## Crystals that contain arsenic and their minimum direct gap and volume per atom

The table below gives the minimum direct gap and volume per atom of 12 crystals that contain arsenic. All values come from AM05 calculations carried out in SIESTA.

```
crystal                minimum direct gap (eV)  volume per atom (Å³)
GaAl3As4 (Cm)                              1.4                23.287
KSnAs (P6_3mc)                             0.5                31.824
KMgAs (P6_3mc)                             0.5                33.114
CdSiAs2 (I-42d)                            0.6                24.158
NaBeAs (half-Heusler)                      2.0                16.132
Al2In3As5 (I-4m2)                          0.4                26.488
GaInAsP (Pmm2)                             0.3                24.375
GaIn3AsP3 (Pmm2)                           0.4                25.235
Al6GaAs6N (Cm)                             0.6                20.856
Al2AsP (Cm)                                1.7                21.998
AlGaSbAs (P3m1)                            0.4                26.067
AlInSbAs (Pmm2)                            0.2                29.007
```

The minimum direct gap spans a range from 0.2 eV for AlInSbAs to 2.0 eV for NaBeAs. As a rule, though not without exception, the crystals with the larger volume per atom show the smaller minimum direct gap. Compare KSnAs with GaInAsP. The volume per atom of KSnAs is larger (31.824 Å³ against 24.375 Å³), while its minimum direct gap is larger (0.5 eV against 0.3 eV). A mean minimum direct gap of 0.3 eV characterizes the 4 crystals that contain indium, compared with 1.0 eV for the others.